This table covers 15 crystals that contain cobalt. Its columns give the volume per atom and density, computed with r2SCAN using VASP.

| crystal | structure | volume per atom (Å³) | density (g/cm³) |
|---|---|---|---|
| Ca2CoO3 | Immm | 12.309 | 4.21 |
| Ca2Co2O5 | P4/mmm | 11.426 | 4.49 |
| CoS2 | Pa-3 | 14.049 | 4.85 |
| TiAl4Co2 | Cm | 13.287 | 4.89 |
| Co2Ni2RuSi10 | R3m | 13.086 | 5.22 |
| Co4RuSi10 | C2/m | 12.890 | 5.30 |
| Na2Co4CuAgO8 | P-1 | 9.524 | 6.33 |
| TiBeCo2 | Heusler | 10.655 | 6.81 |
| Al4GaCo5 | P4/mmm | 11.282 | 6.95 |
| La3Co2 | R-3 | 24.997 | 7.10 |
| Nb6CoCu | Pm-3 | 16.345 | 8.63 |
| MnCo2Ni4PtB8 | Cm | 8.198 | 8.72 |
| TiTaNbCo9 | P4mm | 11.491 | 10.26 |
| CoNi2Pd3 | Amm2 | 13.179 | 10.41 |
| TiTaCo3Ru3 | P-4m2 | 12.934 | 11.38 |

For these crystals, the volume per atom and the density show no clear link. The density follows from two numbers. One is the mean atomic mass, in u. The other is the volume per atom, in Å³. Their ratio times 1.6605 gives g/cm³. Look at the 3 crystals that contain oxygen. On average their density is 5.01 g/cm³. For the rest it is 7.54 g/cm³.